The table lists the Poisson's ratio and volume per atom of 13 crystals of four elements, calculated with MACE-MPA-0 in MACE.

| crystal | Poisson's ratio | volume per atom (Å³) |
|---|---|---|
| TiAgRhRu (F-43m) | 0.412 | 15.28 |
| In2NiCuAg4 (Pmm2) | 0.383 | 17.18 |
| Ti3CoRuMo (P4mm) | 0.345 | 14.55 |
| Hf2TaNiSi4 (Pm) | 0.336 | 15.38 |
| HfZn4SnO8 (P2/m) | 0.333 | 12.11 |
| Hf2Sn2SeS7 (P1) | 0.325 | 21.06 |
| Ga3InB4O12 (R32) | 0.316 | 9.76 |
| Sr2ZrHfO6 (Pmm2) | 0.315 | 14.57 |
| Ti2TaCo8Ni (Pmm2) | 0.294 | 11.88 |
| Pb4TeSe2S (I4/mmm) | 0.294 | 30.96 |
| ScCuSeO (Pmm2) | 0.283 | 16.23 |
| TaNbAl2O8 (Immm) | 0.274 | 10.66 |
| NaLaSn2O6 (C2/m) | 0.259 | 17.90 |

The table shows no clear relation between the Poisson's ratio and the volume per atom. Among these crystals, the volume per atom is largest for Pb4TeSe2S (30.96 Å³) and smallest for Ga3InB4O12 (9.76 Å³).